For 9 crystals of space group I-4m2, the lattice parameter a and Fermi velocity were obtained from PBEsol calculations in CP2K 2026.2 and are collected in the following table. The mean atomic mass is included for reference and is derived from the chemical formula rather than from the calculations.

```
crystal	a (Å)	mean atomic mass (u)	mean Fermi velocity (×10⁵ m/s)
NbAl2Co	3.8223	51.45	2.606
TaGe	4.9950	126.79	5.826
GaGe	5.1525	71.18	11.344
GaSi	4.9770	48.90	11.727
TlAuSe2	3.6893	139.82	4.292
SiPb	5.5812	117.64	12.132
NbAl2Ir	3.8622	84.77	3.180
TiSi	4.8133	37.98	4.028
TlAgS2	3.5156	94.09	4.320
```

The lowest Fermi velocity is obtained for NbAl2Co, with 2.606 ×10⁵ m/s, and the highest for SiPb, with 12.132 ×10⁵ m/s. A higher Fermi velocity is generally accompanied by a larger lattice parameter a, although the trend is not strict. A deviation is observed for TlAgS2 compared with NbAl2Ir. Its Fermi velocity is higher (4.320 ×10⁵ m/s against 3.180 ×10⁵ m/s), but its lattice parameter a (3.5156 Å) is smaller than that of NbAl2Ir (3.8622 Å). For the 3 crystals that contain silicon, the Fermi velocity averages 9.296 ×10⁵ m/s, against 5.261 ×10⁵ m/s for all other entries.